The table contains 16 crystals of space group Cmmm together with their density, volume per atom and minimum direct gap, which were calculated with AM05 in SIESTA. Unlike the other columns, the mean atomic mass did not come from the calculations, since it follows from the formula alone.

```json
[
  {"crystal": "SiGeO4", "mean atomic mass (u)": 27.5, "density (g/cm³)": 5.2, "volume per atom (Å³)": 8.76, "minimum direct gap (eV)": 2.543},
  {"crystal": "TiSiO4", "mean atomic mass (u)": 23.3, "density (g/cm³)": 4.2, "volume per atom (Å³)": 9.17, "minimum direct gap (eV)": 1.011},
  {"crystal": "Mg3ZnO4", "mean atomic mass (u)": 25.3, "density (g/cm³)": 4.4, "volume per atom (Å³)": 9.60, "minimum direct gap (eV)": 3.304},
  {"crystal": "SnSiO4", "mean atomic mass (u)": 35.1, "density (g/cm³)": 5.8, "volume per atom (Å³)": 10.14, "minimum direct gap (eV)": 1.601},
  {"crystal": "HfSiO4", "mean atomic mass (u)": 45.1, "density (g/cm³)": 7.4, "volume per atom (Å³)": 10.15, "minimum direct gap (eV)": 1.704},
  {"crystal": "ZrSiO4", "mean atomic mass (u)": 30.6, "density (g/cm³)": 4.9, "volume per atom (Å³)": 10.34, "minimum direct gap (eV)": 1.262},
  {"crystal": "ZrGeO4", "mean atomic mass (u)": 38.0, "density (g/cm³)": 5.6, "volume per atom (Å³)": 11.32, "minimum direct gap (eV)": 1.116},
  {"crystal": "TiSnO4", "mean atomic mass (u)": 38.4, "density (g/cm³)": 5.6, "volume per atom (Å³)": 11.48, "minimum direct gap (eV)": 1.514},
  {"crystal": "Ca3BeF8", "mean atomic mass (u)": 23.4, "density (g/cm³)": 3.2, "volume per atom (Å³)": 12.20, "minimum direct gap (eV)": 5.911},
  {"crystal": "Ca3ZnO4", "mean atomic mass (u)": 31.2, "density (g/cm³)": 4.1, "volume per atom (Å³)": 12.68, "minimum direct gap (eV)": 3.059},
  {"crystal": "Ca3MgF8", "mean atomic mass (u)": 24.7, "density (g/cm³)": 3.2, "volume per atom (Å³)": 12.76, "minimum direct gap (eV)": 6.681},
  {"crystal": "ZnCdF4", "mean atomic mass (u)": 42.3, "density (g/cm³)": 5.3, "volume per atom (Å³)": 13.24, "minimum direct gap (eV)": 3.236},
  {"crystal": "Ca3CdF8", "mean atomic mass (u)": 32.1, "density (g/cm³)": 3.9, "volume per atom (Å³)": 13.50, "minimum direct gap (eV)": 5.280},
  {"crystal": "Nb2O5", "mean atomic mass (u)": 38.0, "density (g/cm³)": 4.6, "volume per atom (Å³)": 13.83, "minimum direct gap (eV)": 2.110},
  {"crystal": "TaBiO4", "mean atomic mass (u)": 75.7, "density (g/cm³)": 8.8, "volume per atom (Å³)": 14.34, "minimum direct gap (eV)": 1.888},
  {"crystal": "ZnCd3S4", "mean atomic mass (u)": 66.4, "density (g/cm³)": 5.8, "volume per atom (Å³)": 18.90, "minimum direct gap (eV)": 0.179}
]
```

The series TiSiO4 4.2 g/cm³, ZrSiO4 4.9 g/cm³, HfSiO4 7.4 g/cm³ replaced one element by the member below it in the same group, and each replacement raised the density. Crystals with a higher density tended to have a higher mean atomic mass as well. This did not hold for SnSiO4 and ZnCdF4. The density of SnSiO4 was higher, 5.8 g/cm³ against 5.3 g/cm³, yet its mean atomic mass was lower, 35.1 u against 42.3 u. Although its atoms were heavier, ZnCdF4 was less dense than SnSiO4 because they took up more room, with a volume per atom of 13.24 Å³ against 10.14 Å³. SiGeO4 and Ca3CdF8 likewise went against the tendency. In our results SiGeO4 showed the higher density (5.2 g/cm³ versus 3.9 g/cm³) together with a lower mean atomic mass (27.5 u versus 32.1 u). The atoms of Ca3CdF8 took up more room than those of SiGeO4 (13.50 Å³ against 8.76 Å³ per atom), which made Ca3CdF8 less dense even though its atoms were heavier. Splitting the table into the 4 crystals that contain calcium and the rest gave a mean density of 3.6 g/cm³ for the first group and 5.6 g/cm³ for the second.